Computed change in volume per atom and distance to the site's neighbours of point defects in crystals that contain tellurium

We calculated the change in volume per atom and distance to the site's neighbours of 13 point defects in crystals that contain tellurium with r2SCAN, using the unnamed plane-wave code, and collected the results in the table below.

```
crystal      crystal structure                      defect  change in volume (%)  mean distance to neighbours (Å)
SnTe                 rock salt   I-doped, cell of 32 atoms                 1.173                           3.3230
HgTe               zinc blende                       25% I                 8.419                           3.1658
AlAgTe2                  I-42d                      10% Sn                 1.713                           2.9192
GaInAg2Te4                 I-4  Sn-doped, cell of 40 atoms                 1.789                           2.9046
In2GeTe                  I-42d  Sb-doped, cell of 32 atoms                 2.161                           2.8347
In3CuAs2Te2              P-4m2  Hg-doped, cell of 32 atoms                 2.849                           2.8344
Mg2AlAgTe4               I-42m  Cd-doped, cell of 40 atoms                 0.890                           2.8150
ZnCu2GeTe4                 I-4  In-doped, cell of 40 atoms                 0.693                           2.7903
TlAgTe                    Pnma  As-doped, cell of 24 atoms                −1.886                           2.6246
Zn3Cd3TeSe5               P3m1  Ga-doped, cell of 48 atoms                 0.757                           2.5820
MgZn4Te2Se3                 Cm                    6.67% As                −0.116                           2.4000
GaTlTeSe                  Ama2   P-doped, cell of 32 atoms                −1.778                           2.3660
Ga2Te3                  I4_1md   P-doped, cell of 30 atoms                −0.768                           2.3538
```

- Crystals with a larger change in volume per atom tend to have a larger distance to the site's neighbours as well, though not in every case.
- For Hg-doped In3CuAs2Te2 against I-doped SnTe it works the other way: the larger change in volume per atom belongs to Hg-doped In3CuAs2Te2 (2.849 % against 1.173 %), but the distance to the site's neighbours of Hg-doped In3CuAs2Te2 is smaller (2.8344 Å against 3.3230 Å).
- A further exception shows up for Sb-doped In2GeTe and AlAgTe2 with 10% Sn. With 2.161 % against 1.713 %, Sb-doped In2GeTe has the larger change in volume per atom of the two, while its distance to the site's neighbours (2.8347 Å) is smaller than that of AlAgTe2 with 10% Sn (2.9192 Å).